Using SIESTA 5.4.2 with PBEsol+D3, we computed the volume per atom and band gap of 20 crystals that contain arsenic. The table summarizes the results. Mean atomic mass is set by the formula alone and is not a calculated quantity.

| crystal | structure | volume per atom (Å³) | mean atomic mass (u) | band gap (eV) |
|---|---|---|---|---|
| Ga4AsP3 | P-43m | 20.7 | 55.84 | 1.24 |
| Al2AsP | P-4m2 | 21.7 | 39.96 | 1.09 |
| Ga6SbAs2P3 | Cm | 22.2 | 65.24 | 0.46 |
| Ga3AlAs4 | P-43m | 22.7 | 66.98 | 0.92 |
| Al2GaAs3 | I-4m2 | 22.9 | 58.08 | 1.35 |
| Ga4InAs4P | Cm | 23.2 | 72.44 | 0.48 |
| Zn2GeSnAs4 | I-4 | 23.5 | 77.72 | 0.15 |
| Ga3SbAsP | Cm | 23.6 | 72.80 | 0.37 |
| Ga3InAs4 | P-43m | 24.0 | 77.96 | 0.24 |
| Ga6Sb2As3P | P1 | 24.1 | 76.47 | 0.23 |
| AlGaIn2As4 | Pm | 25.3 | 78.25 | 0.22 |
| GaInAs2 | R3m | 25.5 | 83.60 | 0.00 |
| GaIn2As3 | Imm2 | 26.3 | 87.35 | 0.00 |
| GaIn6As7 | R3m | 27.4 | 91.65 | 0.00 |
| As2Te3 | C2/m | 27.5 | 106.53 | 0.00 |
| CsNa2As | Heusler | 27.9 | 63.45 | 0.63 |
| AlIn4SbAs4 | I-4 | 28.0 | 90.77 | 0.15 |
| In3SbAsP | Imm2 | 29.1 | 95.35 | 0.00 |
| AlInBiAs | Pmm2 | 29.7 | 106.43 | 0.00 |
| In2SbAs | P-4m2 | 31.3 | 106.58 | 0.00 |

Crystals with a larger volume per atom tend to have a higher mean atomic mass as well. CsNa2As runs against this trend: its volume per atom is larger than that of Ga3InAs4 (27.9 Å³ against 24.0 Å³), yet its mean atomic mass, at 63.45 u, is lower than the 77.96 u of Ga3InAs4.

In this set, the volume per atom is largest for In2SbAs (31.3 Å³) and smallest for Ga4AsP3 (20.7 Å³). The volume per atom of As2Te3 is 27.5 Å³ and that of CsNa2As is 27.9 Å³, nearly equal, but the mean atomic masses differ clearly, 106.53 u versus 63.45 u.

These results say nothing about whether each crystal can be made, and some are known only on paper.